Here are 10 crystals that contain indium. We calculated their effective hole mass and band gap with r2SCAN, using VASP. The structures weren't relaxed with the same method. That was done beforehand with PBEsol.

| crystal | structure | hole mass (mₑ) | band gap (eV) |
|---|---|---|---|
| ScInO3 | R-3 | 2.30 | 3.64 |
| RbInBrCl | P4mm | 1.21 | 2.98 |
| ScAl2InN4 | Cm | 1.32 | 2.56 |
| Al4GaInP6 | C222 | 0.32 | 1.92 |
| Sr2YInSe5 | Cmc2_1 | 0.61 | 1.79 |
| Sc3Ga2InN6 | P2/m | 0.60 | 1.68 |
| GaInCdSe4 | I-4 | 0.32 | 1.61 |
| AlGaInAs3 | Cm | 0.16 | 1.07 |
| InB2N3 | P3m1 | 0.60 | 0.71 |
| In3SbP2 | Imm2 | 0.09 | 0.39 |

Which crystal has the largest band gap? That's ScInO3, at 3.64 eV. The smallest belongs to In3SbP2, at 0.39 eV. Put the effective hole mass next to the band gap. Mostly, when one goes up, so does the other. The trend isn't perfect. Compare Sc3Ga2InN6 with Al4GaInP6. Effective hole mass: 0.60 mₑ and 0.32 mₑ. Band gap: 1.68 eV and 1.92 eV. So Sc3Ga2InN6 has the larger effective hole mass, but its band gap is smaller. Now group them. Crystals that contain scandium: 3 of them, mean band gap 2.63 eV. All the others: mean band gap 1.50 eV.